### Calculated values of degree of spin polarisation near the Fermi level and maximum atomic spin moment for crystals that contain molybdenum

We calculated the degree of spin polarisation near the Fermi level and maximum atomic spin moment of 9 crystals that contain molybdenum with LDA, running FLEUR, and the values are set out in the table below. Before these calculations, the structures had been relaxed with a different method, r2SCAN. Unlike the other columns, the mean atomic mass was not calculated but taken from the chemical formula.

| crystal | structure | degree of spin polarisation (%) | mean atomic mass (u) | max. spin moment of an atom (μB) |
|---|---|---|---|---|
| Ba2MnMoO6 | Fm-3m | 19.86 | 52 | 4.07 |
| Ba2FeMoO6 | Fm-3m | 99.73 | 52 | 3.65 |
| Ba2CoMoO6 | Fm-3m | 98.74 | 53 | 2.57 |
| NbCo6Mo | P4/mmm | 7.85 | 68 | 0.81 |
| CoNiMo2 | P3m1 | 8.44 | 77 | 0.70 |
| CoMo | CsCl type | 35.94 | 77 | 1.20 |
| CoRuMo2 | P3m1 | 8.53 | 88 | 0.70 |
| CoIrMo2 | P3m1 | 17.43 | 111 | 0.67 |
| CoPtMo2 | P3m1 | 6.25 | 111 | 0.77 |

The largest maximum atomic spin moment in the table was that of Ba2MnMoO6, 4.07 μB, and the smallest was that of CoIrMo2, 0.67 μB. Where the mean atomic mass was higher, the maximum atomic spin moment was mostly smaller. This did not hold for CoPtMo2 and CoNiMo2. The mean atomic mass of CoPtMo2 was higher (111 u against 77 u), while its maximum atomic spin moment was larger (0.77 μB against 0.70 μB). The mean maximum atomic spin moment was 3.43 μB for the 3 crystals that contain oxygen and 0.81 μB for the others. A similar mean atomic mass did not mean a similar maximum atomic spin moment. The crystals Ba2MnMoO6 and Ba2CoMoO6 had a mean atomic mass of 52 u and 53 u, but a maximum atomic spin moment of 4.07 μB and 2.57 μB.